**Mean nearest-neighbour distance and work function of films with (110) faces**

This table contains calculated values of the mean nearest-neighbour distance and work function for 12 films with (110) faces. The calculations were made with PBE in SIESTA 5.4.2.

| crystal | crystal structure | film | mean nearest-neighbour distance (Å) | work function (eV) |
|---|---|---|---|---|
| FeMo(110) | – | 9 Å, Fe at the surface | 2.52 | 3.90 |
| Ru(110) | fcc | 9.4 Å | 2.60 | 4.01 |
| HgRu2Si(110) | P4/mmm | 8.3 Å | 2.57 | 4.38 |
| TaAl(110) | P4/mmm | 7.9 Å | 2.80 | 3.81 |
| V2ZnAl(110) | P4/mmm | 9.1 Å | 2.58 | 3.67 |
| Ti2ZnSn(110) | Pmmm | 11.8 Å | 2.82 | 3.89 |
| TiAlCoIr(110) | – | 8 Å, Ti at the surface | 2.51 | 4.14 |
| LaTiSi2(110) | Pmn2_1 | 10.1 Å | 2.60 | 2.94 |
| AlFe(110) | CsCl type | 10.1 Å | 2.48 | 4.30 |
| MgAu(110) | CsCl type | 4.6 Å | 2.84 | 3.62 |
| Mg2Zn(110) | C2/c | 8.6 Å | 2.89 | 2.90 |
| Co(110) | fcc | 5.0 Å | 2.40 | 3.91 |

The work function mostly decreases as the mean nearest-neighbour distance increases. HgRu2Si(110) does not follow this tendency. Compared with Co(110), it has the larger mean nearest-neighbour distance (2.57 Å against 2.40 Å), but the larger work function (4.38 eV against 3.91 eV). Mg2Zn(110) has the largest mean nearest-neighbour distance of the table, 2.89 Å, and Co(110) the smallest, 2.40 Å.